The rows hold 7 crystals of two elements. Their effective electron mass and band gap are calculated values, obtained with GLLB-SC in GPAW. The structures were relaxed beforehand with r2SCAN. The mean atomic mass was not computed. It is read off the chemical formula.

```
crystal  structure  electron mass (mₑ)  mean atomic mass (u)  band gap (eV)
SiO2          C2/c               0.579                 20.03         10.089
TiO2        P3_221               1.418                 26.62          5.833
TiO2      P4_2/nmc               1.053                 26.62          4.580
AuBr      I4_1/amd               0.805                138.44          3.439
SnO2          C2/c               0.348                 50.24          3.423
RuS2          Pa-3               0.431                 55.06          1.780
GaAs      wurtzite               0.047                 72.32          0.964
```

Crystals with a larger effective electron mass tend to have a larger band gap. Exceptions exist. Take TiO2 (P4_2/nmc): its effective electron mass, 1.053 mₑ, is larger than that of SiO2, 0.579 mₑ. Yet its band gap, 4.580 eV, is smaller than that of SiO2, 10.089 eV.